Calculated values of Young's modulus and maximum zone-centre phonon frequency without LO shift for 13 crystals that contain ruthenium follow. Method: PBEsol. Program: VASP. Mean atomic mass is derived from composition and is not a calculated result.

```
crystal       structure  mean atomic mass (u)  Young's modulus (GPa)  max. phonon at Γ, no LO shift (cm⁻¹)
Nb4Ru2CN          P-3m1                 74.97                    243                                   650
ZrPtRuSi2         I-4m2                 88.71                    258                                   552
YRu2P2           I4/mmm                 70.60                    272                                   434
Ru2SiGe            P2_1                 75.71                    258                                   428
TaAl2Ru3         P4/mmm                 89.69                    317                                   378
Ru2AsP           Pmn2_1                 77.01                    198                                   373
Al2NiRu         Heusler                 53.43                    240                                   348
Ti3Ru2           I4/mmm                 69.15                    265                                   331
AlRu2Mo          P4/mmm                 81.27                    277                                   331
ZnCoRuGe          F-43m                 74.50                    224                                   243
Ru3Sb        Cu3Au type                106.24                    204                                   213
TaRuBi     half-Heusler                163.67                    154                                   213
NbPtRu2          P4/mmm                122.53                    437                                   206
```

The Young's modulus ranges from 154 GPa for TaRuBi to 437 GPa for NbPtRu2. The Young's modulus shows no clear dependence on the maximum zone-centre phonon frequency without LO shift in these data. TaAl2Ru3 and Ru2AsP have nearly the same maximum zone-centre phonon frequency without LO shift (378 cm⁻¹ and 373 cm⁻¹) but clearly different Young's modulus (317 GPa and 198 GPa).